For 9 crystals that contain sulfur we calculated the density of states near the Fermi level, density and mean nearest-neighbour distance with PBE, running VASP 6.6.1, and the results are summarised below. The mean atomic mass is not a calculated result but follows from the formula.

```
crystal	structure	DOS within 0.2 eV of the Fermi level (states/eV per atom)	density (g/cm³)	mean atomic mass (u)	mean nearest-neighbour distance (Å)
BeGa2P2S	P-6m2	0.163	3.44	40	2.2688
WSO6	P4/mmm	0.524	5.19	39	1.7848
Sr2TiOsS6	I4/m	0.645	4.84	61	2.5103
BaSrCrBiS6	F-43m	0.925	4.49	68	2.6079
Ga2GeS4	I-4m2	0.218	4.16	49	2.3991
Zn2SeS	R-3m	0.217	5.58	60	2.5986
Zn4P2S	P4/mmm	0.294	4.67	51	2.4946
Zr3P2S3	P-62m	0.196	4.49	54	2.5854
MoTeS6	P4/mmm	0.646	2.89	52	2.3680
```

At the top end, BaSrCrBiS6 reaches a mean nearest-neighbour distance of 2.6079 Å, and at the bottom end WSO6 has 1.7848 Å. The mean nearest-neighbour distance generally follows the mean atomic mass: where one is higher, the other is usually larger. One exception is Sr2TiOsS6, whose mean atomic mass of 61 u is higher than the 60 u of Zn2SeS, whilst its mean nearest-neighbour distance, 2.5103 Å, is smaller than 2.5986 Å.